**Table of density and lattice parameter a for crystals of space group P4/m**

Using VASP 6.6.1 with r2SCAN, we calculated the density and lattice parameter a for 13 crystals of space group P4/m. The table shows what came out. The mean atomic mass in the table is not a result of the calculations. It follows directly from the formula.

```
crystal    density (g/cm³)   a (Å)  mean atomic mass (u)
LuYB4C4               5.91  5.3212                  35.5
Li2VBiO6              5.51  5.3178                  37.0
LaLuB4C4              6.27  5.3630                  40.5
Li2NbBiO6             5.68  5.4797                  41.2
LuYAl4C4              4.64  6.4531                  42.0
Al5Ni4Cu              6.03  6.4733                  43.3
LuYP4C4               4.66  6.6474                  43.6
HfTi5Si4              5.64  6.7772                  53.0
Sr2NbWO6              7.05  5.6737                  54.8
HfNb5B4               8.82  6.2474                  68.6
HfTi5Ge4              7.15  6.8840                  70.8
Ni4CuSn5              8.95  7.2273                  89.2
HfTi5Sn4              7.49  7.3897                  89.3
```

On the whole, the mean atomic mass goes up with the lattice parameter a: where the lattice parameter a is larger, the mean atomic mass tends to be higher too. Al5Ni4Cu and Sr2NbWO6 go against this. Although Al5Ni4Cu has the larger lattice parameter a of the two, 6.4733 Å against 5.6737 Å, its mean atomic mass is lower, 43.3 u against 54.8 u. Replacing one element by heavier members of its group, HfTi5Si4 6.7772 Å, HfTi5Ge4 6.8840 Å, HfTi5Sn4 7.3897 Å, raises the lattice parameter a each time.